For 10 crystals that contain titanium, the band gaps were calculated with WC using ABINIT, and the results are collected in the table. The crystal structures had been relaxed beforehand with PBE. The mean atomic mass was taken from the chemical formula and was not calculated.

\begin{tabular}{lrrr}
\hline
crystal & structure & mean atomic mass (u) & band gap (eV) \\
\hline
TiSi2O6 & C2 & 22.23 & 4.16 \\
ZrHf2TiO8 & P-42m & 52.01 & 3.36 \\
Sr2TiSnO6 & I4/m & 43.78 & 2.85 \\
HfTiO4 & P-4m2 & 48.39 & 2.34 \\
Ba3ZrTi2O9 & Amm2 & 49.53 & 2.26 \\
Ba3Ti2PbO9 & Amm2 & 57.26 & 1.15 \\
ZrHfTiNbO8 & P2 & 44.87 & 0.00 \\
Ba2TiMoO6 & P4/mmm & 51.45 & 0.00 \\
Li2TiMoO6 & P4/mmm & 25.37 & 0.00 \\
ZrTiSi2 & Pmm2 & 48.82 & 0.00 \\
\hline
\end{tabular}

Comparing the band gap with the mean atomic mass gave no clear pattern for the crystals in the table.